For 10 crystals of space group Amm2, the volume per atom, density of states near the Fermi level and density were computed at the PBEsol level with the unnamed plane-wave code. The results are collected in the table.

\begin{tabular}{lrrr}
\hline
crystal & volume per atom (Å³) & DOS within 0.2 eV of the Fermi level (states/eV per atom) & density (g/cm³) \\
\hline
Ti3PtSi4 & 14.259 & 0.6 & 6.57 \\
Ni3Pd2PtSi3 & 12.357 & 0.2 & 9.98 \\
NiPt5SiGe3 & 15.231 & 0.4 & 13.96 \\
Ag5RhMo2 & 15.939 & 1.0 & 10.86 \\
Ta3Nb2N5 & 10.643 & 0.1 & 12.46 \\
YNiC2 & 11.814 & 0.3 & 6.03 \\
Ta2V3CN4 & 9.434 & 0.4 & 10.26 \\
Hf2TiNbN2 & 13.872 & 0.4 & 10.49 \\
Ta2Cr3CN4 & 9.084 & 0.5 & 10.71 \\
Y3Hf3CoHg2 & 22.650 & 1.3 & 10.28 \\
\hline
\end{tabular}

The highest density in the table is found for NiPt5SiGe3 (13.96 g/cm³), the lowest for YNiC2 (6.03 g/cm³). No systematic connection is found between the volume per atom and the density of the crystals listed. To obtain the density in g/cm³, the mean atomic mass is taken in u, divided by the volume per atom in Å³, and multiplied by 1.6605.